## Point defects in crystals that contain palladium, with calculated substitution energy, distance to the site's neighbours, density of states near the Fermi level and change in volume per atom

The substitution energy, distance to the site's neighbours, density of states near the Fermi level and change in volume per atom listed here for 10 point defects in crystals that contain palladium are calculated values. We obtained them with PBEsol in VASP 6.6.1.

| crystal | crystal structure | defect | substitution energy (eV) | mean distance to neighbours (Å) | DOS within 0.4 eV of the Fermi level (states/eV per atom) | change in volume (%) |
|---|---|---|---|---|---|---|
| Y3Pd4 | R-3 | Ni-doped, cell of 28 atoms | 1.098 | 2.86 | 0.517 | -0.523 |
| PdTe | NiAs type | In-doped, cell of 32 atoms | 0.804 | 2.91 | 0.510 | 2.199 |
| SrPd3O4 | Pm-3n | P-doped, cell of 32 atoms | 2.783 | 2.16 | 0.276 | 3.373 |
| SrPdPtAs2 | Cmme | Ag-doped, cell of 30 atoms | 1.098 | 2.62 | 0.452 | 0.826 |
| Co2PdPtSi4 | Pm | Au-doped, cell of 32 atoms | 1.710 | 2.62 | 0.272 | 2.172 |
| PdPtSi | I-4m2 | Cu-doped, cell of 24 atoms | 1.114 | 2.44 | 0.421 | -0.478 |
| PdSe2 | Pa-3 | Pt-doped, cell of 24 atoms | 0.168 | 2.55 | 0.571 | -0.144 |
| SrPd2Ge2 | I4/mmm | Au-doped, cell of 25 atoms | 0.537 | 2.57 | 0.519 | 0.681 |
| TiPd2 | I4/mmm | Au-doped, cell of 27 atoms | -0.012 | 2.89 | 0.629 | 0.603 |
| LaPd2Sb2 | P4/nmm | Hf-doped, cell of 30 atoms | 3.345 | 3.57 | 0.413 | -0.431 |

Au-doped TiPd2 has the highest density of states near the Fermi level in the table, at 0.629 states/eV per atom. The lowest density of states near the Fermi level belongs to Au-doped Co2PdPtSi4, at 0.272 states/eV per atom. Across the table, a higher substitution energy tends to go with a lower density of states near the Fermi level. Hf-doped LaPd2Sb2 and Au-doped Co2PdPtSi4 go against this tendency. Hf-doped LaPd2Sb2 has the higher substitution energy of the two (3.345 eV against 1.710 eV), yet its density of states near the Fermi level (0.413 states/eV per atom) is higher than that of Au-doped Co2PdPtSi4 (0.272 states/eV per atom). The defects are neutral. Their energies are given for atoms exchanged with the pure elements.